The table below lists the distance to the site's neighbours, substitution energy and change in volume per atom of 10 point defects in crystals that contain oxygen, all calculated with PET-OMat-S in UPET.

| crystal | crystal structure | defect | mean distance to neighbours (Å) | substitution energy (eV) | change in volume (%) |
|---|---|---|---|---|---|
| MgCdSn2O6 | R3 | Zn-doped, cell of 40 atoms | 2.28 | −0.4 | −1.34 |
| Rb2PbO3 | Cmc2_1 | Sn-doped, cell of 36 atoms | 2.09 | −2.2 | −1.03 |
| Mg2Zn3O5 | R3m | Al-doped, cell of 30 atoms | 1.82 | −2.6 | −0.31 |
| Ba2ZrSnO6 | P4/mmm | Sc-doped, cell of 30 atoms | 2.81 | 1.0 | 0.23 |
| HfTi3O8 | Immm | Ta-doped, cell of 36 atoms | 2.00 | 0.2 | 0.92 |
| Ga3InCu4O8 | P2/m | Hg-doped, cell of 32 atoms | 2.09 | 1.5 | 2.15 |
| MgZnO2 | P3m1 | In-doped, cell of 36 atoms | 2.13 | 3.6 | 2.47 |
| Zr3SiO8 | Cmmm | Bi-doped, cell of 24 atoms | 2.26 | 7.5 | 2.58 |
| LiZn3SbO6 | R-3c | Cd-doped, cell of 44 atoms | 2.35 | 3.3 | 3.01 |
| CsAlO2 | I4_1/amd | Hg-doped, −1% biaxial strain in the (001) plane, cell of 32 atoms | 2.21 | 9.0 | 4.10 |

Looking down the substitution energy column, the values run from −2.6 eV for Al-doped Mg2Zn3O5 up to 9.0 eV for Hg-doped CsAlO2. Crystals with a higher substitution energy tend, on the whole, to have a larger change in volume per atom as well. Compare Zn-doped MgCdSn2O6 with Al-doped Mg2Zn3O5: Zn-doped MgCdSn2O6 has the higher substitution energy, −0.4 eV as against −2.6 eV, and yet its change in volume per atom (−1.34 %) is smaller than that of Al-doped Mg2Zn3O5 (−0.31 %).